### Distance to the site's neighbours, change in volume per atom and substitution energy of point defects in crystals that contain selenium

Here are 9 point defects in crystals that contain selenium together with their distance to the site's neighbours, change in volume per atom and substitution energy. These values are calculated, not measured: the method is r2SCAN+D3(BJ), and the program is the unnamed code.

```
crystal,crystal structure,defect,mean distance to neighbours (Å),change in volume (%),substitution energy (eV)
TiSnSeS3,P3m1,"Zr-doped, cell of 36 atoms",2.61,1.277,-0.900
NbW2MoSe8,P3m1,"Sb-doped, cell of 48 atoms",2.66,2.114,4.445
Nb2PdSe2S4,C2/m,"Au-doped, cell of 45 atoms",2.43,0.527,1.089
MoSe2,P6_3/mmc,"Y-doped, cell of 24 atoms",2.71,4.493,0.340
V2Se,P4/nmm,"Te-doped, cell of 24 atoms",2.73,2.577,1.112
ReW3SeS7,P3m1,"Te-doped, cell of 36 atoms",2.71,2.014,1.610
Sn2TeSeS2,Cm,"Br-doped, cell of 24 atoms",2.94,2.834,-0.301
GaInCuAgSe4,I-4,"Hg-doped, cell of 32 atoms",2.65,-0.098,1.498
Pt5Te2Se8,C2/m,"Cl-doped, cell of 30 atoms",2.62,0.574,0.343
```

If we sort by change in volume per atom, Y-doped MoSe2 comes out on top with 4.493 % and Hg-doped GaInCuAgSe4 ends up last with -0.098 %. There is a clear tendency here: where the change in volume per atom is larger, the distance to the site's neighbours is usually larger too. An exception appears with Zr-doped TiSnSeS3 and Hg-doped GaInCuAgSe4. Although Zr-doped TiSnSeS3 has the larger change in volume per atom (1.277 % against -0.098 %), its distance to the site's neighbours of 2.61 Å is smaller than the 2.65 Å of Hg-doped GaInCuAgSe4.

These are neutral defects, and the energies count atoms as exchanged with the pure elements.